The table lists the change in volume per atom and distance to the site's neighbours of 8 point defects in crystals that contain germanium. All values were calculated with MS2 in VASP 6.6.1.

```
crystal   crystal structure                                                              defect  change in volume (%)  mean distance to neighbours (Å)
WGe2                 I4/mmm                                          Mo-doped, cell of 27 atoms                  0.04                           2.7023
CoGe                  P2_13                                          Cu-doped, cell of 32 atoms                  0.74                           2.6237
Mg2Ge          antifluorite                                          In-doped, cell of 24 atoms                  0.96                           2.7750
SiGe                   Pmma                                          In-doped, cell of 32 atoms                  1.81                           2.5564
Si3Ge2Sn               P3m1  Bi-doped, +1% biaxial strain in the (0001) plane, cell of 24 atoms                  0.85                           2.6827
Zr2SiGe              P2_1/m                                                              25% Nb                 −3.18                           2.7650
Pt2SiGe                Pmma                                                              25% Ga                 −0.63                           2.5523
SiGe4                 I-4m2                                          Bi-doped, cell of 50 atoms                  1.36                           2.6745
```

The change in volume per atom ranges from −3.18 % for Zr2SiGe with 25% Nb to 1.81 % for In-doped SiGe. Compare the distance to the site's neighbours with the change in volume per atom. No clear pattern appears.